### Band gaps in crystals of space group P2_1/c, computed values

Here you find calculated band gaps for 6 crystals of space group P2_1/c. The method is PBE0@PBE, and the program is GPAW 26.7.0. We did not relax the structures with the same method. The relaxation was done before, with PBEsol. Note the difference: the mean atomic mass is not computed. It is fixed by the formula.

```
crystal   mean atomic mass (u)  band gap (eV)
TaNO                        70           3.95
ZrS2                        52           2.20
BaGa2As2                    85           2.49
CaGa2As2                    66           2.09
Sr2ZnWO6                    52           5.70
SrGa2As2                    75           2.18
```

Of all crystals in the table, Sr2ZnWO6 has the largest band gap (5.70 eV). CaGa2As2 has the smallest band gap (2.09 eV). Plot band gap against mean atomic mass for these crystals. The points show no clear pattern. 3 crystals in the table contain gallium. Their mean band gap is 2.25 eV. For the others, the mean is 3.95 eV. Down one group, with all else fixed: CaGa2As2 2.09 eV, SrGa2As2 2.18 eV, BaGa2As2 2.49 eV. The band gap increases at each step.